Calculated values of mean nearest-neighbour distance, layer spacing and effective hole mass for 10 sheets that contain platinum are collected in the table. All calculations used PBE+D3(BJ) and were run in VASP 6.6.1.

| crystal | form | mean nearest-neighbour distance (Å) | layer spacing (Å) | hole mass (mₑ) |
|---|---|---|---|---|
| PtO2 | 4 layers | 2.0454 | 4.26 | 1.769 |
| PtSn2Se5S | 2 layers | 2.5141 | 5.83 | 1.199 |
| Pt2Sn2SeS7 | 2 layers | 2.4578 | 5.53 | 0.955 |
| PtSnS4 | 3 layers | 2.4271 | 5.34 | 0.898 |
| PtSnSeS3 | 2 layers | 2.4456 | 5.41 | 0.767 |
| PtSnSe2S2 | 3 layers | 2.4789 | 5.40 | 0.543 |
| PtS2 | 2 layers | 2.3880 | 4.80 | 0.500 |
| HfPtSe3S | 4 layers | 2.5110 | 5.90 | 0.448 |
| TiPt2Se4S2 | 2 layers | 2.4396 | 5.53 | 0.408 |
| PtSnSe3S | 2 layers | 2.5046 | 5.43 | 0.406 |

The smallest layer spacing, 4.26 Å, belongs to PtO2, and the largest, 5.90 Å, to HfPtSe3S. Ordered by mean nearest-neighbour distance, the crystals fall roughly into the same order of layer spacing. One departure from this trend concerns PtSnSe2S2 and TiPt2Se4S2. Although the mean nearest-neighbour distance of PtSnSe2S2 is larger (2.4789 Å versus 2.4396 Å), its layer spacing is smaller (5.40 Å versus 5.53 Å). Splitting the table into the 7 crystals that contain selenium and the rest gives a mean layer spacing of 5.58 Å for the first group and 4.80 Å for the second.